## Results for films that contain tellurium: surface energy and mean nearest-neighbour distance

All values in the table were calculated with PET-OMat-S using UPET. They cover the surface energy and mean nearest-neighbour distance of 7 films that contain tellurium.

```
crystal            crystal structure    film  surface energy (J/m²)  mean nearest-neighbour distance (Å)
Ge2Sb2Te5(010)                    Cm   6.0 Å                    0.1                               2.7872
HfWTe8(110)                     P422  18.7 Å                    0.1                               2.8496
Ti2SiTe6(010)                   C2/m   5.4 Å                    0.4                               2.6464
MgCd2Te2Se(11-20)               P3m1   4.5 Å                    0.2                               2.6697
Ta2GeTe(010)                    Imm2   7.2 Å                    1.5                               2.6511
BaHfTe3(100)                    Pnma  16.1 Å                    0.3                               2.9371
ThSbTe(100)                   P4/nmm   4.4 Å                    0.6                               3.1713
```

Mean nearest-neighbour distance and surface energy show no consistent trend with respect to each other here. The mean nearest-neighbour distance ranges from 2.6464 Å for Ti2SiTe6(010) to 3.1713 Å for ThSbTe(100).